**Results for crystals of space group I-4: formation energy, band gap and volume per atom**

For 10 crystals of space group I-4, the formation energy, band gap and volume per atom were calculated with PBE+D3(BJ) using GPAW, and the table gives the results.

| crystal | formation energy (eV/atom) | band gap (eV) | volume per atom (Å³) |
|---|---|---|---|
| Ga2HgTe4 | -0.2663 | 0.81 | 31.47 |
| GaInCu2Te4 | -0.2032 | 0.28 | 28.34 |
| Ga2HgSe4 | -0.4983 | 0.99 | 25.69 |
| GaInCu2Se4 | -0.4069 | 0.00 | 23.15 |
| Ga2HgS4 | -0.6568 | 1.67 | 22.62 |
| AlGaCu2S4 | -0.7634 | 1.23 | 18.49 |
| BAsO4 | -1.6480 | 4.35 | 11.56 |
| Si4PbC5 | 0.0969 | 1.94 | 11.54 |
| Si4SnC5 | -0.0621 | 1.64 | 11.27 |
| Si4GeC5 | -0.1627 | 1.47 | 10.67 |

As the band gap increases, the volume per atom mostly decreases. The tendency fails for BAsO4 and Si4GeC5. Although BAsO4 has the larger band gap, 4.35 eV against 1.47 eV, its volume per atom of 11.56 Å³ is larger than the 10.67 Å³ of Si4GeC5. In the series Ga2HgS4 22.62 Å³, Ga2HgSe4 25.69 Å³, Ga2HgTe4 31.47 Å³, one element moves down a group, and the volume per atom rises at each step.